### Films with (0001) faces: work function and net spin moment per atom

For 9 films with (0001) faces, we calculated work function and net spin moment per atom with PBE, using Quantum ESPRESSO. The results are given in the following table.

<table>
<tr><th>crystal</th><th>crystal structure</th><th>film</th><th>work function (eV)</th><th>net moment per atom (μB)</th></tr>
<tr><td>MnFe3Co(0001)</td><td>–</td><td>8 Å, Mn at the surface</td><td>3.67</td><td>2.7</td></tr>
<tr><td>Fe4Co(0001)</td><td>R-3m</td><td>12.3 Å</td><td>3.87</td><td>2.5</td></tr>
<tr><td>Fe2Ni2Ru(0001)</td><td>–</td><td>8 Å, Ru at the surface</td><td>4.01</td><td>1.8</td></tr>
<tr><td>FeRu(0001)</td><td>–</td><td>9 Å, Fe at the surface</td><td>4.44</td><td>1.2</td></tr>
<tr><td>ZrFe(0001)</td><td>–</td><td>8 Å, Fe at the surface</td><td>4.22</td><td>1.0</td></tr>
<tr><td>Ni(0001)</td><td>hcp</td><td>4.1 Å</td><td>5.04</td><td>0.7</td></tr>
<tr><td>Ti9In2Sn(0001)</td><td>–</td><td>7 Å, In at the surface</td><td>4.30</td><td>0.5</td></tr>
<tr><td>Ti9SnPb2(0001)</td><td>–</td><td>7 Å, Pb at the surface</td><td>4.11</td><td>0.5</td></tr>
<tr><td>Co3W(0001)</td><td>P6_3/mmc</td><td>6.1 Å</td><td>5.10</td><td>0.4</td></tr>
</table>

Among these crystals, MnFe3Co(0001) has the largest net spin moment per atom (2.7 μB), while Co3W(0001) has the smallest (0.4 μB). When the crystals are compared pairwise, the one with the larger net spin moment per atom mostly has the smaller work function. Against this trend, FeRu(0001) has a larger net spin moment per atom than Ti9SnPb2(0001) (1.2 μB versus 0.5 μB), and still the work function of FeRu(0001) is larger: 4.44 eV against 4.11 eV. Averaged over the 5 crystals that contain iron, the net spin moment per atom is 1.8 μB. For the remaining crystals the average is 0.5 μB.